SIESTA calculations with PBE gave the ionisation energy and band gap of the 9 films that contain phosphorus set out in the table. These runs used structures relaxed previously with PBEsol.

```
crystal          crystal structure   film  ionisation energy (eV)  band gap (eV)
K4ZnP2(11-20)                 R-3m  8.4 Å                   2.154          0.363
SrIn2P2(11-20)            P6_3/mmc  8.2 Å                   3.316          0.379
NbP(110)                    I4_1md  8.2 Å                   3.798          0.000
YZnPO(11-20)                  R-3m  3.8 Å                   4.511          1.925
In2SbP(11-20)                  R3m  6.6 Å                   4.703          0.327
In3AsPN(11-20)                P3m1  6.0 Å                   4.725          0.465
Al2In3P5(11-20)                R3m  8.1 Å                   5.347          1.381
Ga2PN(100)                  Pmn2_1  5.2 Å                   5.442          1.567
AlGa2P3(100)                  Imm2  3.9 Å                   5.621          1.992
```

- On the whole, crystals with a larger band gap also have a higher ionisation energy. The tendency is not without exceptions.
- Compare K4ZnP2(11-20) and NbP(110). Although K4ZnP2(11-20) has the larger band gap (0.363 eV, with 0.000 eV for NbP(110)), its ionisation energy is lower, at 2.154 eV against 3.798 eV.
- The highest ionisation energy in the table belongs to AlGa2P3(100) (5.621 eV), and the lowest to K4ZnP2(11-20) (2.154 eV).